The minimum optical phonon frequency, maximum zone-centre phonon frequency without LO shift and mean nearest-neighbour distance shown for the following 9 crystals of space group P3m1 that contain tin were obtained by calculation, with PBE as the method and VASP 6.6.1 as the code.

| crystal | min. optical phonon at Γ (cm⁻¹) | max. phonon at Γ, no LO shift (cm⁻¹) | mean nearest-neighbour distance (Å) |
|---|---|---|---|
| SrGaSnH | 96.9 | 1149 | 2.2020 |
| ZnSnN2 | 92.0 | 597 | 2.0672 |
| MgSnO2 | 81.3 | 531 | 2.0764 |
| MgSnTeSe | 50.1 | 228 | 2.7506 |
| CdSnSbN | 47.6 | 529 | 2.3403 |
| SiSn | 47.4 | 435 | 2.5448 |
| MgSnAs2 | 44.5 | 309 | 2.6131 |
| Si6GeSn5 | 35.7 | 443 | 2.5033 |
| Ge5Sn3 | 29.5 | 256 | 2.5819 |

Crystals with a higher maximum zone-centre phonon frequency without LO shift tend to have a higher minimum optical phonon frequency as well. One exception is Si6GeSn5. Its maximum zone-centre phonon frequency without LO shift of 443 cm⁻¹ is higher than the 228 cm⁻¹ of MgSnTeSe, but its minimum optical phonon frequency, 35.7 cm⁻¹, is lower than that of MgSnTeSe, 50.1 cm⁻¹. Among these crystals, SrGaSnH has the highest minimum optical phonon frequency (96.9 cm⁻¹) and Ge5Sn3 the lowest (29.5 cm⁻¹).